Calculations with PBEsol in Elk give the density of states near the Fermi level and Fermi velocity of the 14 crystals that contain indium shown in the table. The calculations use structures relaxed earlier with r2SCAN. Mean atomic mass is fixed by the formula and needs no calculation.

| crystal | structure | DOS within 0.2 eV of the Fermi level (states/eV per atom) | mean atomic mass (u) | mean Fermi velocity (×10⁵ m/s) |
|---|---|---|---|---|
| In2Au | antifluorite | 0.35 | 142.20 | 11.3 |
| In2Ir | P4/mmm | 0.29 | 140.62 | 7.9 |
| LaIn | CsCl type | 0.60 | 126.86 | 3.4 |
| TaInRu2 | Heusler | 0.16 | 124.48 | 2.7 |
| InTe | rock salt | 0.49 | 121.21 | 9.6 |
| InAgSn | R3m | 0.44 | 113.80 | 10.3 |
| In2Pd | P4/mmm | 0.38 | 112.02 | 9.8 |
| In2Pd | antifluorite | 0.38 | 112.02 | 11.5 |
| InAg | P4/mmm | 0.33 | 111.34 | 12.4 |
| In2Rh | antifluorite | 0.52 | 110.85 | 8.4 |
| GaInSb2 | R-3m | 0.59 | 107.02 | 8.8 |
| InPd2Ge | C222 | 0.50 | 100.07 | 5.7 |
| In2SbN | P-4m2 | 0.42 | 91.35 | 4.7 |
| InSi | I-4m2 | 0.50 | 71.45 | 10.1 |

TaInRu2 has the lowest Fermi velocity (2.7 ×10⁵ m/s), and InAg the highest (12.4 ×10⁵ m/s). No consistent connection between Fermi velocity and density of states near the Fermi level appears in the table.